**Static permittivity, transverse speed of sound and electronic permittivity across crystals that contain hydrogen**

We calculated the static permittivity, transverse speed of sound and electronic permittivity of 13 crystals that contain hydrogen with PBE, using VASP 6.6.1, and collect the values below.

| crystal | structure | static relative permittivity | transverse speed of sound (km/s) | electronic relative permittivity |
|---|---|---|---|---|
| AlHO2 | Pmn2_1 | 10 | 6.228 | 3.19 |
| NaLiSiH6 | F-43m | 9 | 4.135 | 3.36 |
| Sr4H4BrCl3 | I4mm | 10 | 2.384 | 3.60 |
| CsRbNa2H4O4 | Cm | 9 | 1.352 | 2.23 |
| Cs2SnH6O6 | R-3 | 7 | 1.096 | 2.75 |
| Li4H3IO3 | P2_1/m | 5 | 1.929 | 2.61 |
| LiAgH2 | Pmn2_1 | 9 | 2.209 | 6.32 |
| KPH2 | P2_1/m | 7 | 1.657 | 3.18 |
| Na2HCl | R-3m | 10 | 2.626 | 2.76 |
| CsSbH2O4 | P2_1 | 7 | 1.358 | 2.65 |
| RbH | rock salt | 9 | 1.818 | 2.80 |
| YGaH2O4 | Pm | 19 | 2.964 | 3.87 |
| CsAsH2O4 | P2_1 | 7 | 1.474 | 2.48 |

Crystals with a higher transverse speed of sound mostly have a higher electronic permittivity as well. Compare AlHO2 and LiAgH2: the transverse speed of sound is 6.228 km/s for AlHO2 and 2.209 km/s for LiAgH2, while the electronic permittivity is 3.19 and 6.32. Against the tendency, the electronic permittivity of AlHO2 is lower. Averaged over the 4 crystals that contain caesium, the transverse speed of sound is 1.320 km/s. The remaining crystals average 2.883 km/s.